Values of electronic permittivity and band gap were computed with AK13 in VASP 6.6.1 for 6 crystals that contain zinc. They are listed below. All structures used here had previously been relaxed with r2SCAN. Values of the mean atomic mass follow from the composition and were not obtained from the calculations.

```
crystal	electronic relative permittivity	mean atomic mass (u)	band gap (eV)
Ca2ZnO3 (P-3m1)	3.760	32.26	4.344
ZnO (P6_3mc)	3.821	40.69	1.871
ZnSnO3 (R3c)	4.038	46.42	2.252
ZnS (P6_3mc)	4.784	48.72	3.750
ZnS (zinc blende)	4.798	48.72	3.727
ZnTe (P6_3mc)	6.977	96.49	2.277
```

The electronic permittivity is highest for ZnTe (6.977) and lowest for Ca2ZnO3 (3.760). For most crystals in the table, a higher electronic permittivity corresponds to a higher mean atomic mass. Of the crystals in the table, 3 contain oxygen. Their mean electronic permittivity is 3.873, while that of the others is 5.520.